This table lists the net spin moments per atom of 13 crystals of three elements, as calculated with LDA in VASP. Relaxation of the structures had been done with r2SCAN in advance. Unlike the other columns, the mean atomic mass comes directly from the formula.

| crystal | structure | mean atomic mass (u) | net moment per atom (μB) |
|---|---|---|---|
| TaFeO4 | Cmmm | 50 | 0.80 |
| TaFeO4 | Cmm2 | 50 | 0.61 |
| In4Co7Au | P2/m | 89 | 0.56 |
| NbCrO4 | I-4m2 | 35 | 0.49 |
| Co3Au3Sn2 | R-3m | 126 | 0.43 |
| NbVSe4 | P2_1/c | 77 | 0.28 |
| Nb4VSe8 | P6_3/mmc | 81 | 0.13 |
| TiV3Mo8 | P-4m2 | 81 | 0.07 |
| Ca2RhO4 | Cmce | 35 | 0.04 |
| Ti3VS8 | Immm | 38 | 0.04 |
| SrCuO2 | Cmcm | 46 | 0.00 |
| NaMnBi | P4/nmm | 96 | 0.00 |
| Cr4GaTl | P4/nmm | 80 | 0.00 |

For this set of crystals, mean atomic mass and net spin moment per atom vary without any clear connection.